The table summarizes MACE-MPA-0 results from MACE for the Young's modulus, Poisson's ratio and bulk modulus of 12 crystals of space group Pmm2.

\begin{tabular}{lrrr}
\hline
crystal & Young's modulus (GPa) & Poisson's ratio & bulk modulus (GPa) \\
\hline
Hg4Te2SeS & 37.37 & 0.3368 & 38.2 \\
Ga4SbAs2P & 82.99 & 0.2741 & 61.2 \\
Co2AgSn & 88.08 & 0.3496 & 97.6 \\
HfFeCoNi & 121.71 & 0.3647 & 149.9 \\
Al8Co3Ni2Cu3 & 182.19 & 0.3112 & 160.8 \\
FeCo2Pd3 & 181.32 & 0.3247 & 172.4 \\
MnCoNi5Pd & 234.40 & 0.2846 & 181.3 \\
Co2Ni6Pd3Pt & 214.62 & 0.3172 & 195.6 \\
Co6NiRh & 244.93 & 0.3015 & 205.6 \\
Hf3Si2Ge2SnO16 & 286.48 & 0.2756 & 212.8 \\
FeCuRe2 & 207.80 & 0.3687 & 263.8 \\
VWC2 & 486.06 & 0.2963 & 397.7 \\
\hline
\end{tabular}

At one end of the range sits VWC2, with a Young's modulus of 486.06 GPa. At the other end is Hg4Te2SeS, with 37.37 GPa. Looking down the table, the crystals with a higher Young's modulus mostly show a higher bulk modulus as well. MnCoNi5Pd does not fit this tendency: its Young's modulus is higher than that of FeCuRe2 (234.40 GPa against 207.80 GPa), yet its bulk modulus is lower (181.3 GPa against 263.8 GPa).

As with any such study, the calculations do not show which of these crystals can be made, and some of them have only ever existed on paper.